# Maximum atomic spin moment, formation energy and volume per atom in crystals that contain ruthenium

This table covers 11 crystals that contain ruthenium. Its columns give the maximum atomic spin moment, formation energy and volume per atom. The numbers come from PBE+U calculations run in VASP. The mean atomic mass was not computed by the program. It is simply worked out from the formula.

```
crystal,mean atomic mass (u),max. spin moment of an atom (μB),formation energy (eV/atom),volume per atom (Å³)
EuRuC2 (Cmcm),69.3,6.68,0.054,15.4
Ba4CoRuO8 (Cmmm),59.8,3.03,-2.463,15.8
Sr3CrRuO7 (Amm2),44.0,2.84,-2.579,13.3
GdZn10Ru2 (Cmcm),77.9,6.96,-0.158,16.0
V3RuO9 (C2/c),30.6,0.78,-2.126,16.3
MnRu2O6 (R-3m),39.2,4.66,-1.462,10.7
Cs2Fe2Ru2O7 (P-1),53.2,4.04,-1.334,24.2
Eu2MgRu2 (P4/mbm),106.1,6.74,0.255,24.1
LiCo3Ru4O12 (Im-3),39.0,2.36,-1.424,10.4
GdRu12C6 (R-3m),75.9,6.89,0.328,12.2
Eu2Mn9Ru5 (I-42m),81.5,6.67,0.326,16.1
```

There is a tendency in the table. Crystals with a larger maximum atomic spin moment generally show a higher mean atomic mass. It holds for most crystals, but not necessarily for all. Here is one exception. The maximum atomic spin moment of GdZn10Ru2 is 6.96 μB, and that of Eu2MgRu2 is 6.74 μB. So GdZn10Ru2 has the larger maximum atomic spin moment. But the mean atomic mass of GdZn10Ru2 is lower: 77.9 u, compared with 106.1 u for Eu2MgRu2. The maximum atomic spin moment hardly differs between EuRuC2 (6.68 μB) and Eu2MgRu2 (6.74 μB). The mean atomic mass differs clearly: 69.3 u for EuRuC2, 106.1 u for Eu2MgRu2.